Density of states near the Fermi level and net spin moment per atom across crystals of space group Cmmm, calculated values

The table below lists the density of states near the Fermi level and net spin moment per atom of 11 crystals of space group Cmmm, which I calculated with PBEsol in GPAW 26.7.0. I derived the mean atomic mass from each formula. It is not an output of the calculations.

```
crystal,DOS within 0.2 eV of the Fermi level (states/eV per atom),mean atomic mass (u),net moment per atom (μB)
Mn4AlInB4,0.697,40.48,0.1
MnAu3,0.439,161.46,1.1
BaCo3O4,0.955,47.27,0.5
Ni5Pd2Pt,1.570,87.67,0.6
YCoNi4,1.155,63.77,0.4
HfMnGa2,0.608,93.22,0.6
Mn4Zn5Ni,0.586,60.53,1.1
Fe2CoPd,0.730,69.26,1.9
TaCrS4,0.417,60.20,0.4
FeNi7,1.247,58.34,0.9
MnZn3,0.630,62.77,0.6
```

Knowing the mean atomic mass of a crystal in this set tells me little about its density of states near the Fermi level. With values of 63.77 u and 62.77 u, YCoNi4 and MnZn3 are almost equal in mean atomic mass, yet their density of states near the Fermi level differs clearly: 1.155 states/eV per atom against 0.630 states/eV per atom. Averaged over the 4 crystals that contain nickel, the density of states near the Fermi level is 1.139 states/eV per atom, against 0.639 states/eV per atom for the rest. I find the highest density of states near the Fermi level for Ni5Pd2Pt, 1.570 states/eV per atom, and the lowest density of states near the Fermi level for TaCrS4, 0.417 states/eV per atom.